Calculated values of the shear modulus and density are reported here for 6 crystals of three elements. All calculations were carried out in GPAW at the MS2 level.

| crystal | structure | shear modulus (GPa) | density (g/cm³) |
|---|---|---|---|
| TlPbI3 | cubic perovskite | 6 | 5.42 |
| LiAgS | half-Heusler | 17 | 4.58 |
| RbPbI3 | cubic perovskite | 7 | 4.53 |
| Al2SbAs | P-4m2 | 38 | 4.00 |
| LiGaC | P6_3/mmc | 43 | 3.93 |
| CsLi3S2 | P-3m1 | 4 | 1.85 |

The highest shear modulus in the table is found for LiGaC (43 GPa), the lowest for CsLi3S2 (4 GPa). No consistent trend of the shear modulus with the density could be identified in the table.